# Computed longitudinal speed of sound, density and bulk modulus across crystals of space group C2/c

The longitudinal speed of sound, density and bulk modulus of 11 crystals of space group C2/c were computed in UPET 0.3.1 at the PET-MAD-S 1.6 level and are listed here.

```
crystal     longitudinal speed of sound (km/s)  density (g/cm³)  bulk modulus (GPa)
Na3ClF2                                  4.106              2.5                  24
YScAlN3                                  8.549              4.8                 181
AlAgW2O8                                 5.216              7.8                 138
HfZn3AlGa2                               4.548              7.2                  86
AlCuW2O8                                 5.645              7.8                 164
BaTiS4                                   4.089              3.1                  34
Hf3NbN4                                  5.705             12.4                 231
TiO2                                     4.291              2.7                  33
AlHgW2O8                                 4.177              8.6                  82
CsReN2F2                                 2.861              5.5                  29
Sn3TeSe2                                 3.421              6.1                  42
```

In most pairs, the crystal with the higher bulk modulus also has the higher longitudinal speed of sound. Compare Sn3TeSe2 with Na3ClF2: the bulk modulus is 42 GPa against 24 GPa, while the longitudinal speed of sound is 3.421 km/s against 4.106 km/s, so Sn3TeSe2 has the lower longitudinal speed of sound despite the higher bulk modulus.